Densities of states near the Fermi level in a set of crystals of two elements

This entry holds the densities of states near the Fermi level of 12 crystals of two elements, as calculated with LDA in SIESTA. The crystal structures had been relaxed with r2SCAN before these calculations. The mean atomic mass needs no calculation, since it follows from the formula of each crystal.

| crystal | structure | DOS within 0.2 eV of the Fermi level (states/eV per atom) | mean atomic mass (u) |
|---|---|---|---|
| ZrGa3 | I4/mmm | 0.243 | 75.1 |
| NiSi | P2_13 | 0.336 | 43.4 |
| HfN | NiAs type | 0.345 | 96.2 |
| V3B2 | P4/mbm | 0.371 | 34.9 |
| ReC2 | P6_3/mmc | 0.392 | 70.1 |
| Mg3Sn | P6_3/mmc | 0.434 | 47.9 |
| W2Mo3 | Fmmm | 0.559 | 131.1 |
| Al2Co | I4_1/amd | 0.598 | 37.6 |
| Nb2Cu3 | I4/mmm | 0.690 | 75.3 |
| V3Ni2 | I4/mmm | 0.932 | 54.0 |
| AlPt4 | I4/m | 1.046 | 161.5 |
| V7Fe | I4/mmm | 1.116 | 51.6 |

The density of states near the Fermi level is highest for V7Fe, with 1.116 states/eV per atom, and lowest for ZrGa3, with 0.243 states/eV per atom. In this table I see no clear relation between mean atomic mass and density of states near the Fermi level. ZrGa3 and Nb2Cu3 have nearly the same mean atomic mass (75.1 u and 75.3 u), but their densities of states near the Fermi level differ clearly, 0.243 states/eV per atom against 0.690 states/eV per atom. The 3 crystals that contain vanadium have a mean density of states near the Fermi level of 0.806 states/eV per atom, the others one of 0.516 states/eV per atom.